### Table of mean nearest-neighbour distance and density for crystals that contain mercury

This entry collects the mean nearest-neighbour distance and density of 14 crystals that contain mercury. The values are results of PET-OMat-S+D3(BJ) calculations performed with UPET 0.3.1. The mean atomic mass is not a result of the calculations. It follows directly from the chemical formula.

| crystal | mean atomic mass (u) | mean nearest-neighbour distance (Å) | density (g/cm³) |
|---|---|---|---|
| Hg4TeSe3 (P-43m) | 146 | 2.706 | 7.834 |
| Hg2TeSe (P3m1) | 152 | 2.718 | 7.795 |
| Hg2SeS (P3m1) | 128 | 2.598 | 7.678 |
| HgSnSe2 (Cm) | 119 | 2.663 | 7.421 |
| CdHg2Te3 (Imm2) | 149 | 2.831 | 7.079 |
| HgPbSe2 (P-6m2) | 141 | 2.721 | 6.938 |
| Zn2Hg2TeSe2S (P3m1) | 106 | 2.501 | 6.702 |
| Cu2HgGeTe4 (I-42m) | 114 | 2.597 | 6.700 |
| ZnHgS2 (P3m1) | 83 | 2.385 | 6.090 |
| Cd2HgS3 (P3m1) | 87 | 2.543 | 5.675 |
| Cd3HgSeS3 (Pm) | 89 | 2.558 | 5.639 |
| Cd5HgS6 (Cm) | 80 | 2.540 | 5.220 |
| MgZn2HgSe2S2 (P1) | 72 | 2.406 | 5.156 |
| Be3HgSeS3 (P3m1) | 50 | 2.154 | 4.881 |

Taken as a whole, the table shows a higher mean atomic mass for crystals whose mean nearest-neighbour distance is larger. The tendency does not hold for Cd2HgS3 and Zn2Hg2TeSe2S. With a mean nearest-neighbour distance of 2.543 Å, Cd2HgS3 lies above Zn2Hg2TeSe2S at 2.501 Å, yet the mean atomic mass of Cd2HgS3 is lower, with 87 u against 106 u. Of the crystals in the table, CdHg2Te3 has the largest mean nearest-neighbour distance, at 2.831 Å, and Be3HgSeS3 the smallest, at 2.154 Å.